Maximum atomic spin moment and maximum gap near the Fermi level of point defects in crystals that contain tin

The table lists the maximum atomic spin moment and maximum gap near the Fermi level of 11 point defects in crystals that contain tin, calculated with LDA in SIESTA. The crystal structures were relaxed beforehand with PBEsol.

\begin{tabular}{lrrrr}
\hline
crystal & crystal structure & defect & max. spin moment of an atom (μB) & max. gap near the Fermi level (eV) \\
\hline
SnO2 & P4\_2/mnm & Sn vacancy, cell of 23 atoms & 0.7 & 0.9 \\
Mg4Si2GeSnN8 & P1 & Si vacancy (site 1 of 2), cell of 31 atoms & 0.7 & 2.1 \\
GeSnO4 & Cmmm & Ge vacancy, cell of 23 atoms & 0.6 & 1.2 \\
Mg2GeSnO6 & R3 & Ge vacancy, cell of 39 atoms & 0.5 & 2.7 \\
Si4SnC5 & I-4 & Si vacancy, cell of 29 atoms & 0.5 & 0.7 \\
Mg2SiSnN4 & I-4 & Cu-doped, cell of 32 atoms & 0.4 & 1.5 \\
Sr2SnS4 & Ama2 & 6.25\% Cl & 0.3 & 1.1 \\
CdSi2SnO7 & C2 & Bi-doped, cell of 33 atoms & 0.2 & 1.4 \\
SnSiO4 & I-4 & Ag-doped, cell of 30 atoms & 0.2 & 1.7 \\
Sr2HfSnO6 & I4/m & Sr vacancy, cell of 29 atoms & 0.2 & 3.9 \\
ZnSnO3 & R32 & Bi-doped, cell of 40 atoms & 0.1 & 0.9 \\
\hline
\end{tabular}

Maximum gap near the Fermi level ranges from 0.7 eV for the Si vacancy in Si4SnC5 to 3.9 eV for the Sr vacancy in Sr2HfSnO6. In this table, maximum gap near the Fermi level and maximum atomic spin moment show no clear relation.